Calculated formation energy and band gap of crystals that contain silicon

In this section we turn to 8 crystals that contain silicon, whose formation energy and band gap were calculated with r2SCAN using GPAW and are set out in the table below. Unlike the other columns, the mean atomic mass requires no calculation of this kind, since it is fixed by the formula alone.

| crystal | formation energy (eV/atom) | band gap (eV) | mean atomic mass (u) |
|---|---|---|---|
| Zn2SiH2O5 (Imm2) | -1.8538 | 3.841 | 24.09 |
| ZrSiGe2O8 (Cmmm) | -2.4292 | 2.823 | 32.71 |
| K3SiBr7 (P4/mbm) | -1.4888 | 2.282 | 64.06 |
| Si3Sn (P-4m2) | 0.1215 | 0.416 | 50.74 |
| Zn4SiGe3As8 (C2) | -0.2039 | 0.000 | 69.18 |
| Ta3Si4Ge2 (Fmm2) | -0.2804 | 0.000 | 88.94 |
| Si3GeC2 (I-4m2) | 0.1708 | 0.000 | 30.15 |
| Si3GeC2 (Cm) | 0.1848 | 0.000 | 30.15 |

The formation energy and the band gap tend to run in opposite directions: where the formation energy is higher, the band gap is mostly smaller. Compare Si3Sn and Ta3Si4Ge2. Although the formation energy of Si3Sn is higher (0.1215 eV/atom against -0.2804 eV/atom), its band gap (0.416 eV) is larger than the 0.000 eV of Ta3Si4Ge2.